## Table of films that contain niobium with surface energy and mean nearest-neighbour distance

We calculated the surface energy and mean nearest-neighbour distance of 16 films that contain niobium. The method was PBE. The calculations ran in VASP.

| crystal | crystal structure | film | surface energy (J/m²) | mean nearest-neighbour distance (Å) |
|---|---|---|---|---|
| TaNbBi2(010) | Imm2 | 7.8 Å | 0.3 | 2.83 |
| NbMoAs4(100) | C2/m | 12.6 Å | 0.2 | 2.71 |
| TiNbRu2(110) | P4/mmm | 8.7 Å | 2.2 | 2.63 |
| TaNbMo3(11-20) | R3m | 4.5 Å | 2.7 | 2.58 |
| NbW2Mo3(010) | Cmm2 | 4.5 Å | 2.8 | 2.57 |
| NbWSi4(100) | C2/m | 4.0 Å | 2.1 | 2.53 |
| NbNi2Ge(100) | Pmmn | 4.0 Å | 1.8 | 2.44 |
| HfNbC2(110) | P4/mmm | 9.1 Å | 1.5 | 2.20 |
| Ta2Nb3N5(100) | C2 | 15.5 Å | 3.0 | 2.17 |
| NbN(110) | I4_1md | 7.2 Å | 2.7 | 2.14 |
| TiNbCN(11-20) | R3m | 7.7 Å | 2.8 | 2.08 |
| TiNbN2(11-20) | P3m1 | 9.6 Å | 1.2 | 1.96 |
| TiNbO4(010) | Cmmm | 10.2 Å | 0.5 | 1.95 |
| YNbO4(010) | C2/c | 16.6 Å | 1.0 | 1.95 |
| NbAlO4(001) | C2/m | 6.2 Å | 0.6 | 1.87 |
| LiNbO3(10-11) | R-3 | 4.3 Å | 0.7 | 1.86 |

Compare the surface energy with the mean nearest-neighbour distance. No clear pattern appears. No crystal in the table has a mean nearest-neighbour distance above that of TaNbBi2(010), which is 2.83 Å. No crystal has one below that of LiNbO3(10-11), which is 1.86 Å.